Computed density of states near the Fermi level and Fermi velocity for crystals of space group P4mm that contain selenium

The following table holds density of states near the Fermi level and Fermi velocity of 6 crystals of space group P4mm that contain selenium, as computed with rev-vdW-DF2 in Quantum ESPRESSO 7.5. The mean atomic mass follows from the formula of each crystal and is no output of the calculations.

```
crystal,DOS within 0.2 eV of the Fermi level (states/eV per atom),mean atomic mass (u),mean Fermi velocity (×10⁵ m/s)
Fe2SeS,0.6,55.68,2.75
Ni2SeS,1.2,57.10,3.16
Cu2SeS,0.7,59.53,4.08
ZnCdSe2,0.4,83.93,4.47
ZnSnSe2,0.3,85.51,5.05
CdPbSe2,0.2,119.39,5.53
```

The table shows the Fermi velocity mostly running against the density of states near the Fermi level: higher density of states near the Fermi level, lower Fermi velocity. Not every pair follows the pattern. For Ni2SeS and Fe2SeS, the densities of states near the Fermi level are 1.2 states/eV per atom and 0.6 states/eV per atom, so Ni2SeS has the higher density of states near the Fermi level, yet the Fermi velocities are 3.16 ×10⁵ m/s and 2.75 ×10⁵ m/s, and the Fermi velocity of Ni2SeS is the higher one. Ni2SeS has the highest density of states near the Fermi level in the table, at 1.2 states/eV per atom, and CdPbSe2 the lowest, at 0.2 states/eV per atom.